The distance to the site's neighbours, density of states near the Fermi level and change in volume per atom shown for these 12 point defects in crystals that contain zirconium are calculated values, obtained with PBEsol in VASP.

```
crystal,crystal structure,defect,mean distance to neighbours (Å),DOS within 0.4 eV of the Fermi level (states/eV per atom),change in volume (%)
Zr2HfTi2N5,R-3m,20% C,2.1609,0.32,1.3
ZrTi2CN2,P3m1,25% B,2.2325,0.32,3.1
ZrHfN2,P4/mmm,"Ti-doped, cell of 32 atoms",2.2473,0.31,-0.8
ZrHf3N4,Pmmm,25% C,2.2596,0.28,2.1
Zr2HfN3,P-3m1,"Nb-doped, cell of 24 atoms",2.2715,0.33,-1.0
Zr5HfN6,P-6m2,16.7% C,2.2766,0.26,1.4
Zr4HfN5,R-3m,5% B,2.2886,0.31,1.0
Zr2Ta3C5,C2/m,16.7% Pb,2.3983,0.28,4.1
ZrHfSi2,Pmc2_1,25% W,2.6835,0.38,-2.5
Zr3Hf2Al,R32,"Ta-doped, cell of 24 atoms",3.0774,0.90,-0.9
Zr3Sn,Pm-3n,"W-doped, cell of 32 atoms",3.1735,1.26,-1.1
Zr5Al2C3,R-3m,25% Sn,3.2010,0.33,0.7
```

Of all the crystals listed, W-doped Zr3Sn has the highest density of states near the Fermi level (1.26 states/eV per atom) and Zr5HfN6 with 16.7% C the lowest density of states near the Fermi level (0.26 states/eV per atom). Crystals with a larger change in volume per atom tend to have a lower density of states near the Fermi level.

The rule does not hold for every pair. Zr2HfTi2N5 with 20% C has a larger change in volume per atom than Ti-doped ZrHfN2 (1.3 % against -0.8 %), yet a higher density of states near the Fermi level (0.32 states/eV per atom against 0.31 states/eV per atom). The same holds for ZrTi2CN2 with 25% B compared with Zr5HfN6 with 16.7% C. Although ZrTi2CN2 with 25% B has a larger change in volume per atom (3.1 % versus 1.4 %), its density of states near the Fermi level of 0.32 states/eV per atom is higher than the value of 0.26 states/eV per atom for Zr5HfN6 with 16.7% C. The 7 crystals that contain nitrogen have a mean density of states near the Fermi level of 0.30 states/eV per atom, against 0.63 states/eV per atom for the rest.